We calculated the band gaps of 8 crystals that contain selenium using PW91 as implemented in Quantum ESPRESSO, and the results are collected in the following table. The crystal structures used in these calculations had previously been relaxed at the PBEsol level. The mean atomic mass given in the table follows from the composition alone and does not depend on the calculations. These calculations do not establish that all of the crystals can be made. Some of them exist only on paper.

\begin{tabular}{lrr}
\hline
crystal & mean atomic mass (u) & band gap (eV) \\
\hline
Ti2SeS (P-6m2) & 51.7 & 0.0 \\
CdHgSeS (R3m) & 106.0 & 0.0 \\
Cd4HgTe3Se2 (Imm2) & 119.1 & 0.2 \\
MgHgSe2 (P3m1) & 95.7 & 0.3 \\
Pb2SeS (R-3m) & 131.4 & 0.3 \\
AlInTl2Se4 (I-42m) & 108.3 & 0.5 \\
Bi2SeO2 (I4/mmm) & 105.8 & 0.5 \\
Cd3SeS2 (Cm) & 80.1 & 0.9 \\
\hline
\end{tabular}

In this set of crystals, knowing the mean atomic mass gives little indication of the band gap. With mean atomic masses of 106.0 u and 105.8 u, CdHgSeS and Bi2SeO2 are nearly alike in this respect, whereas their band gaps, 0.0 eV and 0.5 eV, are clearly not. For the 3 crystals that contain mercury, the mean band gap amounts to 0.2 eV, whereas the other crystals have a mean of 0.4 eV.